I ran MACE-MPA-0 calculations in MACE 0.3.16 for 17 crystals that contain neodymium, and the table gives the resulting density and volume per atom. I took the mean atomic mass directly from the formula, as it did not come out of the calculations.

| crystal | structure | mean atomic mass (u) | density (g/cm³) | volume per atom (Å³) |
|---|---|---|---|---|
| NdCuSn | P6_3mc | 108.8 | 7.7 | 23.5 |
| Nd2HgSiO6 | P4/mmm | 61.3 | 7.8 | 13.1 |
| NaNdTa2O6 | Fm-3m | 62.5 | 8.0 | 12.9 |
| NdMn6SiGe5 | P-6m2 | 66.5 | 7.5 | 14.8 |
| Nd2MgCu2 | P4/mbm | 88.0 | 6.2 | 23.5 |
| NdAl4Co | Pmma | 51.9 | 4.9 | 17.7 |
| SrNd4PbO8 | Amm2 | 71.4 | 6.9 | 17.2 |
| Nd2HgSnO6 | P4/mmm | 70.4 | 7.9 | 14.8 |
| NdTaZnPbO6 | F-43m | 69.4 | 8.7 | 13.2 |
| NdMn6Si3Ge3 | P3m1 | 59.7 | 6.9 | 14.3 |
| NdY | R-3m | 116.6 | 5.7 | 33.8 |
| LaNdCo10 | Pmmm | 72.7 | 8.4 | 14.4 |
| NdAlO3 | cubic perovskite | 43.8 | 6.8 | 10.8 |
| NdAlAu | P6_3/mmc | 122.7 | 9.0 | 22.7 |
| NdBrO | Cmme | 80.0 | 6.4 | 20.8 |
| NdBi2BrO4 | P4/mmm | 88.3 | 7.9 | 18.6 |
| NdCoAuSi3 | P-6m2 | 80.7 | 8.0 | 16.7 |

Crystals with a higher mean atomic mass mostly had a larger volume per atom as well. One exception was NdTaZnPbO6: its mean atomic mass was higher than that of NdAl4Co (69.4 u against 51.9 u), yet its volume per atom was smaller (13.2 Å³ against 17.7 Å³). Taking only the 8 crystals that contain oxygen, I got a mean volume per atom of 15.2 Å³. The others gave a mean of 20.2 Å³.